For 7 crystals that contain sulfur, formation energy and density of states near the Fermi level were calculated with rVV10 in Quantum ESPRESSO 7.5. The table sums up what came out. The mean atomic mass in the table is not a calculated result. It follows directly from the formula.

| crystal | formation energy (eV/atom) | mean atomic mass (u) | DOS within 0.2 eV of the Fermi level (states/eV per atom) |
|---|---|---|---|
| TaWMoS6 (P3m1) | −1.0019 | 72.6 | 0.28 |
| ReSnS4 (P-6m2) | −0.2444 | 72.2 | 0.39 |
| TaS2 (P6_3/mmc) | −1.1618 | 81.7 | 0.83 |
| TaNbS4 (P-6m2) | −1.1702 | 67.0 | 0.86 |
| IrOsS4 (P2/m) | −0.2907 | 85.1 | 0.90 |
| NbS2 (R3m) | −1.1721 | 52.3 | 1.00 |
| Re2Te3S (P3m1) | 0.1993 | 131.2 | 1.10 |

Knowing the density of states near the Fermi level of a crystal here tells you little about its mean atomic mass.